Calculated band gap and net spin moment per atom for 9 crystals that contain oxygen are tabulated here. Method: HSEsol, program: VASP. Before these runs, all structures were relaxed using r2SCAN. Only the mean atomic mass is not computed here. It is derived from the formula.

| crystal | band gap (eV) | mean atomic mass (u) | net moment per atom (μB) |
|---|---|---|---|
| MnH4Cl2O2 (C2/m) | 4.891 | 18 | 0.56 |
| MgNiO2 (R-3m) | 4.666 | 29 | 0.00 |
| MgMnO2 (P2_1/m) | 3.711 | 28 | 0.00 |
| NiWO4 (P2/c) | 3.234 | 51 | 0.33 |
| BaTiFe2O6 (R3) | 3.061 | 39 | 0.00 |
| TiTaO4 (Cmmm) | 0.000 | 49 | 0.16 |
| Ca2RuO4 (Cmce) | 0.000 | 35 | 0.29 |
| Nb2VSnO8 (Imm2) | 0.000 | 40 | 0.24 |
| Nb3VO8 (Immm) | 0.000 | 38 | 0.33 |

The net spin moment per atom and the band gap show no clear relation in this table.